**Mean nearest-neighbour distance and layer spacing across sheets that contain tin**

For this table we took 14 sheets that contain tin and ran PBE+D3(BJ) calculations in VASP to get their mean nearest-neighbour distance and layer spacing.

| crystal | form | mean nearest-neighbour distance (Å) | layer spacing (Å) |
|---|---|---|---|
| SnO2 | parallel, O over a deeper O | 2.12 | 4.639 |
| MgSn5O6 | 2 layers | 2.15 | 4.818 |
| BeSnS2 | 3 layers | 2.21 | 4.460 |
| BaSnF4 | 2 layers | 2.34 | 10.863 |
| TiSnS4 | 2 layers | 2.46 | 5.670 |
| TiSnSeS3 | 2 layers | 2.49 | 5.805 |
| TiSnSe3S | 3 layers | 2.54 | 5.982 |
| HfSnSeS3 | 2 layers | 2.57 | 5.911 |
| Hf2Sn2Se3S5 | 2 layers | 2.58 | 5.936 |
| SnSeS | 5 layers | 2.64 | 5.928 |
| SnSe2 | 5 layers | 2.73 | 6.014 |
| HfSnTe2Se2 | 2 layers | 2.74 | 6.524 |
| Mo3SnTe8 | 2 layers | 2.78 | 13.891 |
| SnTeSe | turned 180°, Te over Te | 2.83 | 5.981 |

We saw layer spacing follow mean nearest-neighbour distance in the main, so that a larger mean nearest-neighbour distance usually went with a larger layer spacing. An exception we marked was SnSeS. Its mean nearest-neighbour distance of 2.64 Å was larger than the 2.34 Å of BaSnF4, but its layer spacing of 5.928 Å came out smaller than the 10.863 Å of BaSnF4. For mean nearest-neighbour distance, the range ran from 2.12 Å for SnO2 up to 2.83 Å for SnTeSe.